Defect formation energy and maximum shift of a host atom, point defects in crystals that contain cobalt

The table lists defect formation energy and maximum shift of a host atom for 11 point defects in crystals that contain cobalt. All values are calculated with PET-OMat-S in UPET 0.3.1.

| crystal | crystal structure | defect | defect formation energy (eV) | max. shift of a host atom (Å) |
|---|---|---|---|---|
| CoNiCu4 | R-3m | Ni-on-Co antisite, cell of 24 atoms | -0.663 | 0.00 |
| LaAl4Co | Pmma | Al vacancy (next to 2 Co), cell of 23 atoms | 2.030 | 0.07 |
| Al2Co | CdI2 type | H interstitial, cell of 28 atoms | 0.070 | 0.04 |
| Fe2Co3Pt3 | P-4m2 | Co vacancy (next to 4 Co, 4 Fe and 4 Pt), cell of 31 atoms | 1.784 | 0.05 |
| Mn2GaCo4Si | R-3m | Mn-on-Si antisite, cell of 32 atoms | 1.759 | 0.03 |
| TaCo2 | R-3m | Ta-on-Co antisite (site 1 of 2), +1% biaxial strain in the (111) plane, cell of 24 atoms | 1.509 | 0.10 |
| Ti2CoNiSi2 | Pmn2_1 | Si vacancy (next to 1 Co, 3 Ni and 5 Ti), cell of 23 atoms | 3.344 | 0.14 |
| Fe2CoNi5 | Pmmm | Fe-on-Co antisite, cell of 32 atoms | 0.090 | 0.02 |
| TaCoW2 | F-43m | W vacancy (next to 4 Co and 4 W), cell of 31 atoms | 2.386 | 0.06 |
| TiTa2NbCo8 | P3m1 | Nb-on-Ta antisite (next to 12 Co, 1 Nb and 3 Ti), cell of 36 atoms | 0.220 | 0.01 |
| MnCoNiSn | F-43m | Sn-on-Co antisite, cell of 32 atoms | 2.573 | 0.18 |

Maximum shift of a host atom and defect formation energy tend to rise together in this table. The H interstitial in Al2Co and the Nb-on-Ta antisite in TiTa2NbCo8 go against this. The H interstitial in Al2Co has the larger maximum shift of a host atom (0.04 Å against 0.01 Å) but a lower defect formation energy (0.070 eV against 0.220 eV).

All defects are neutral. Energies assume exchange of atoms with the pure elements.